### Computed band gaps, crystals that contain scandium

Given: the band gaps of 10 crystals that contain scandium, as calculated with HSEsol in VASP. All crystal structures had first been relaxed with r2SCAN. Only the mean atomic mass is taken from the formula. The calculations do not supply it.

| crystal | band gap (eV) | mean atomic mass (u) |
|---|---|---|
| Sc2GeTe2S2 (Imm2) | 0.3 | 68.8 |
| ScAl2InSe6 (Cm) | 1.7 | 68.8 |
| YScInN3 (Pm) | 2.2 | 48.5 |
| ScTaO4 (I-4m2) | 4.1 | 48.3 |
| Sc2GeS4 (I-4m2) | 0.9 | 41.5 |
| Sc3InN4 (P4/mmm) | 1.3 | 38.2 |
| CuScO2 (P6_3/mmc) | 3.6 | 35.1 |
| Sc2O3 (P4_2/mcm) | 1.7 | 27.6 |
| Sc5Al3N8 (C2/m) | 1.5 | 26.1 |
| ScPO4 (Cmmm) | 2.9 | 23.3 |

The band gap ranges from 0.3 eV for Sc2GeTe2S2 to 4.1 eV for ScTaO4. Sorting by mean atomic mass does not sort the crystals by band gap in any clear way.